Crystals that contain silicon compared by density, volume per atom and band gap

Calculations with mBEEF in VASP 6.6.1 supplied the density, volume per atom and band gap for the 14 crystals that contain silicon listed here. The column for mean atomic mass stands apart from the others, since it is obtained from the formula alone.

| crystal | structure | density (g/cm³) | volume per atom (Å³) | band gap (eV) | mean atomic mass (u) |
|---|---|---|---|---|---|
| SiO2 | P3_221 | 2.558 | 13.0 | 6.79 | 20.03 |
| SiC | wurtzite | 3.249 | 10.2 | 2.85 | 20.05 |
| TiSiO4 | I-4m2 | 3.882 | 10.0 | 2.51 | 23.32 |
| Si6GeC5 | P31m | 3.580 | 11.6 | 2.00 | 25.10 |
| Si7Ge | R3m | 2.769 | 20.2 | 0.97 | 33.65 |
| Si2GeC | Cm | 3.969 | 14.7 | 1.28 | 35.20 |
| NiSi2 | fluorite | 4.952 | 12.8 | 0.00 | 38.29 |
| Si6Ge5C | P31m | 4.006 | 18.8 | 0.64 | 45.31 |
| SiSeS | P4/mbm | 4.005 | 19.2 | 0.00 | 46.37 |
| Zn2Si2As3P | C2 | 4.402 | 20.9 | 1.63 | 55.33 |
| ZnSiAs2 | I-42d | 4.691 | 21.5 | 1.64 | 60.83 |
| MgSiSbAs | I2_12_12_1 | 3.901 | 26.5 | 1.28 | 62.27 |
| Nb5Si3 | P6_3/mcm | 7.156 | 15.9 | 0.00 | 68.60 |
| Hf5Si3 | P6_3/mcm | 11.330 | 17.9 | 0.00 | 122.09 |

Broadly speaking, mean atomic mass and volume per atom increase together in this table. One departure from the rule concerns Nb5Si3 and Si7Ge. Although Nb5Si3 has the higher mean atomic mass (68.60 u, compared with 33.65 u), its volume per atom of 15.9 Å³ is smaller than the 20.2 Å³ of Si7Ge.

A further departure from the trend concerns Hf5Si3 and Zn2Si2As3P. Although the mean atomic mass of Hf5Si3 is higher, at 122.09 u compared with 55.33 u, its volume per atom is smaller, with 17.9 Å³ against 20.9 Å³ for Zn2Si2As3P. A mean volume per atom of 23.0 Å³ is found for the 3 entries that contain arsenic, compared with 14.9 Å³ for the rest. The largest volume per atom in the table belongs to MgSiSbAs (26.5 Å³), the smallest to TiSiO4 (10.0 Å³).